**Maximum zone-centre phonon frequency without LO shift, bulk modulus and density of crystals of space group Amm2, calculated values**

The following table holds 13 crystals of space group Amm2 together with their maximum zone-centre phonon frequency without LO shift, bulk modulus and density, all calculated by me with MACE-MPA-0 in MACE 0.3.16.

```
crystal       max. phonon at Γ, no LO shift (cm⁻¹)  bulk modulus (GPa)  density (g/cm³)
Li8SnPbO8                                   626.85               73.41            4.166
ScNbSn2O6                                   681.75               87.62            5.277
TiCrH                                      1589.36              153.89            5.622
La2Al4Ni3Ag3                                335.25               86.73            6.690
NiPd5Si3                                    378.54              165.48            8.882
Ni2Cu3AgSn2                                 196.53              109.71            9.206
MnFeNi3Pd3                                  235.45              166.32            9.475
Hf4Ti4CN7                                   581.63              262.66            9.743
Ti4Ta4CN7                                   633.08              271.17           10.455
TaVN2                                       511.34              297.69           10.891
Mn5ZnIr2                                    229.71               94.29           11.664
Hf3VCN3                                     574.71              251.22           11.871
NiIrSi                                      406.90              211.31           11.998
```

Crystals with a higher bulk modulus mostly have a higher density as well. I note an exception in MnFeNi3Pd3 and Mn5ZnIr2: MnFeNi3Pd3 has the higher bulk modulus (166.32 GPa, against 94.29 GPa for Mn5ZnIr2), while its density of 9.475 g/cm³ is lower than the 11.664 g/cm³ of Mn5ZnIr2. Averaged over the 4 crystals that contain nitrogen, the bulk modulus is 270.69 GPa. The remaining crystals average 127.64 GPa. Some of these crystals exist only on paper, and calculations like mine do not show which of them can be made.